Calculated lattice parameter a, effective electron mass and density of crystals of space group P3m1

The table lists the lattice parameter a, effective electron mass and density of 16 crystals of space group P3m1, calculated with PBEsol+D3 in GPAW. Unlike the other columns, the mean atomic mass comes from the formula alone and was not calculated.

| crystal | a (Å) | mean atomic mass (u) | electron mass (mₑ) | density (g/cm³) |
|---|---|---|---|---|
| ZnCdTe2 | 4.3685 | 108.25 | 0.083 | 6.02 |
| Al3SbAs2 | 4.1077 | 58.76 | 0.320 | 3.97 |
| ZnCdSe2 | 4.0793 | 83.93 | 0.077 | 5.73 |
| Ga3AlAs4 | 3.9879 | 66.98 | 0.057 | 4.91 |
| Al2GaAs2P | 3.9497 | 50.75 | 0.327 | 3.86 |
| In4Se3S | 3.9356 | 91.03 | 0.082 | 5.54 |
| Ga2AsP | 3.9137 | 61.34 | 0.148 | 4.75 |
| Ga3AsP2 | 3.9045 | 57.67 | 0.086 | 4.55 |
| Al3AsP2 | 3.9016 | 36.30 | 0.316 | 2.87 |
| CdZnS2 | 3.8979 | 60.48 | 0.149 | 4.73 |
| AlGa3P4 | 3.8459 | 45.01 | 0.289 | 3.68 |
| Ga3InSe4 | 3.7997 | 79.98 | 0.085 | 5.40 |
| Al4Se3S | 3.6671 | 47.11 | 0.458 | 3.36 |
| Ga4SeS3 | 3.6162 | 56.76 | 0.522 | 4.35 |
| Ga3AlN4 | 3.1859 | 36.52 | 0.195 | 5.33 |
| Al5GaN6 | 3.1266 | 24.06 | 0.295 | 3.75 |

As a tendency, a higher density goes with a smaller effective electron mass. A few crystals may depart from it. An exception can be seen in Ga4SeS3 and Al3AsP2. With a density of 4.35 g/cm³ against 2.87 g/cm³, Ga4SeS3 has the higher density, and still its effective electron mass is larger: 0.522 mₑ against 0.316 mₑ for Al3AsP2. ZnCdTe2 and Ga3AlAs4 also go against the tendency. The density of ZnCdTe2 is higher, 6.02 g/cm³ compared with 4.91 g/cm³, but its effective electron mass is larger, with 0.083 mₑ against 0.057 mₑ for Ga3AlAs4. Averaged over the 3 crystals that contain cadmium, the effective electron mass comes to 0.103 mₑ, compared with 0.245 mₑ for the rest.